### Minimum optical phonon frequency and formation energy of crystals that contain oxygen

For this exercise I calculated the minimum optical phonon frequency and formation energy of 11 crystals that contain oxygen with PBEsol, running VASP, and collected the results in the table below.

| crystal | min. optical phonon at Γ (cm⁻¹) | formation energy (eV/atom) |
|---|---|---|
| Pb4As2O (I4/mmm) | −114 | −0.182 |
| KLiBi2O6 (R32) | −179 | −1.165 |
| Sc4O (Pm-3m) | 213 | −1.173 |
| ZnO (wurtzite) | 95 | −1.489 |
| BaCaPb2O6 (P4/mmm) | −205 | −1.657 |
| CdTiO3 (R-3) | 112 | −2.365 |
| TiSnO4 (Cmmm) | −96 | −2.441 |
| La2SnPbO6 (R-3) | 78 | −2.466 |
| ScInO3 (C2/m) | 55 | −2.583 |
| Ca2SiO4 (I4/mmm) | 195 | −3.064 |
| LuScO3 (I4/mcm) | −358 | −3.073 |

The formation energy ranges from −3.073 eV/atom for LuScO3 up to −0.182 eV/atom for Pb4As2O. Sorting the table by formation energy does not bring the minimum optical phonon frequency values into any recognizable order. Ca2SiO4 and LuScO3 have nearly the same formation energy (−3.064 eV/atom and −3.073 eV/atom) but clearly different minimum optical phonon frequencies (195 cm⁻¹ and −358 cm⁻¹). Imaginary phonon frequencies appear in the table as negative values. Whenever one turns up, we can conclude that the structure is not stable in this form.